We run MACE with MACE-MPA-0 on 9 crystals that contain zinc and report their calculated volume per atom and density in the table. Such calculations cannot settle whether each crystal here can be made, and a few of them exist only on paper.

```
crystal,volume per atom (Å³),density (g/cm³)
Zn4Bi2O (I4/mmm),19.50,8.46
Li4Zn4As3P (P-43m),17.33,4.35
Ca2MgZn2O5 (R3m),14.68,3.57
Zn2CoMo (P4/mmm),13.66,8.68
TiZn2Ni (Heusler),13.51,7.29
Mg2Zn2CdO5 (Cm),13.11,4.71
MgZn2O3 (P6_3mc),12.33,4.56
MgZnO2 (C2),12.29,4.11
MgZnAl3GaO8 (R3m),10.00,4.37
```

Across the table, the volume per atom gives no clear guide to the density. The density equals the mean atomic mass divided by the volume per atom. With the mass in u and the volume in Å³, multiplying by 1.6605 gives g/cm³. At 19.50 Å³, the volume per atom of Zn4Bi2O exceeds that of every other crystal here, and at 10.00 Å³, the volume per atom of MgZnAl3GaO8 falls below all the rest.